Densities of states near the Fermi level calculated for crystals of space group P4/mbm

The densities of states near the Fermi level shown here were obtained from HSE06 calculations in the unnamed plane-wave code for 10 crystals of space group P4/mbm. The atomic positions and cell shapes came from an earlier relaxation with r2SCAN. No calculation was needed for the mean atomic mass, as it was obtained from the formula of each crystal.

```
crystal   DOS within 0.2 eV of the Fermi level (states/eV per atom)  mean atomic mass (u)
Ti2IrSi2                                                       0.32                    69
Zr2TaSi2                                                       0.30                    84
TiNb2Si2                                                       0.19                    58
Nb3B2                                                          0.22                    60
Ti2PtSi2                                                       0.40                    69
Mo3B2                                                          0.41                    62
Ti2PdSi2                                                       0.33                    52
V3B2                                                           0.25                    35
Ti2RuSi2                                                       0.38                    51
Ta3B2                                                          0.21                   113
```

At the top end, the density of states near the Fermi level of Mo3B2 was 0.41 states/eV per atom. At the bottom end was TiNb2Si2, with a density of states near the Fermi level of 0.19 states/eV per atom. Within this set of crystals, mean atomic mass and density of states near the Fermi level showed no clear connection. In the series V3B2 0.25 states/eV per atom, Nb3B2 0.22 states/eV per atom, Ta3B2 0.21 states/eV per atom, only one element changed, moving down a group of the periodic table, and the density of states near the Fermi level decreased at every step.